For 13 crystals with the Heusler structure, Drude plasma energy, maximum atomic spin moment, maximum zone-centre phonon frequency without LO shift and formation energy as calculated with PBEsol using VASP 6.6.1.

<table>
<tr><th>crystal</th><th>Drude plasma energy (eV)</th><th>max. spin moment of an atom (μB)</th><th>max. phonon at Γ, no LO shift (cm⁻¹)</th><th>formation energy (eV/atom)</th></tr>
<tr><td>MnInNi2</td><td>6.08</td><td>3.458</td><td>230.3</td><td>−0.085</td></tr>
<tr><td>MnNi2Si</td><td>5.81</td><td>3.215</td><td>290.9</td><td>−0.399</td></tr>
<tr><td>Fe2CoRh</td><td>5.50</td><td>2.932</td><td>217.4</td><td>0.034</td></tr>
<tr><td>MnNi2Sb</td><td>5.30</td><td>3.478</td><td>204.7</td><td>−0.123</td></tr>
<tr><td>AlCo2Ru</td><td>4.81</td><td>1.462</td><td>323.7</td><td>−0.129</td></tr>
<tr><td>MnCo2Si</td><td>4.67</td><td>2.932</td><td>327.1</td><td>−0.487</td></tr>
<tr><td>MnCo2Ge</td><td>4.62</td><td>2.996</td><td>277.0</td><td>−0.280</td></tr>
<tr><td>TiAl2Ru</td><td>4.27</td><td>0.350</td><td>346.2</td><td>−0.445</td></tr>
<tr><td>Fe2ReSi</td><td>4.25</td><td>1.194</td><td>302.3</td><td>−0.116</td></tr>
<tr><td>HfVFe2</td><td>4.18</td><td>0.676</td><td>221.4</td><td>−0.187</td></tr>
<tr><td>Co2MoGe</td><td>4.10</td><td>0.865</td><td>201.0</td><td>0.039</td></tr>
<tr><td>MnFe2Si</td><td>2.68</td><td>2.429</td><td>352.9</td><td>−0.419</td></tr>
<tr><td>CrAlFe2</td><td>2.27</td><td>0.973</td><td>394.1</td><td>−0.200</td></tr>
</table>

MnInNi2 tops the table in Drude plasma energy with 6.08 eV, and CrAlFe2 comes last with 2.27 eV. Mostly, a crystal with a larger maximum atomic spin moment also has a higher Drude plasma energy.

For MnFe2Si the maximum atomic spin moment is larger than for TiAl2Ru (2.429 μB, 0.350 μB), but the Drude plasma energy is lower (2.68 eV, 4.27 eV). Mean Drude plasma energy: 5.73 eV for the 3 crystals that contain nickel, 4.13 eV for the rest.